### The maximum zone-centre phonon frequency without LO shift and minimum optical phonon frequency of crystals of two elements

With LDA in Quantum ESPRESSO 7.5, the maximum zone-centre phonon frequency without LO shift and minimum optical phonon frequency were calculated for 13 crystals of two elements. The results are listed in the table. The mean atomic mass is not a result of the calculations. It follows from the formula.

```
crystal    structure  max. phonon at Γ, no LO shift (cm⁻¹)  mean atomic mass (u)  min. optical phonon at Γ (cm⁻¹)
Ag2O           Pn-3m                                   602                  77.2                            38.25
NbN           I4_1md                                   596                  53.5                           226.47
VO             Pm-3m                                   588                  33.5                           195.50
NbO            Pm-3m                                   530                  54.5                           170.08
FeS2            Pnnm                                   497                  40.0                           215.25
SiGe3          P-3m1                                   395                  61.5                            50.59
ScAl3     Cu3Au type                                   343                  31.5                           246.05
Mg3P      Cu3Au type                                   305                  26.0                            96.07
ScPt2    cubic Laves                                   280                 145.0                           -64.27
TlSe          I4/mcm                                   194                 141.7                            19.74
TaPd          P4/mmm                                   188                 143.7                           133.15
AuPb2         I4/mcm                                   141                 203.8                            38.67
K3Sb           Fm-3m                                   123                  59.8                            61.66
```

In most cases, a higher mean atomic mass goes with a lower minimum optical phonon frequency. Exceptions may occur. NbN is an exception. Its mean atomic mass is higher than that of Mg3P (53.5 u against 26.0 u). Yet its minimum optical phonon frequency, 226.47 cm⁻¹, is higher than that of Mg3P, 96.07 cm⁻¹. Nearly equal mean atomic mass does not mean equal minimum optical phonon frequency here. ScPt2 has 145.0 u and -64.27 cm⁻¹. TaPd has 143.7 u and 133.15 cm⁻¹. At the top of the range in minimum optical phonon frequency stands ScAl3, with 246.05 cm⁻¹. At the bottom stands ScPt2, with -64.27 cm⁻¹. Negative values in the table stand for imaginary frequencies. Where such a value appears, the structure is not stable in the form given.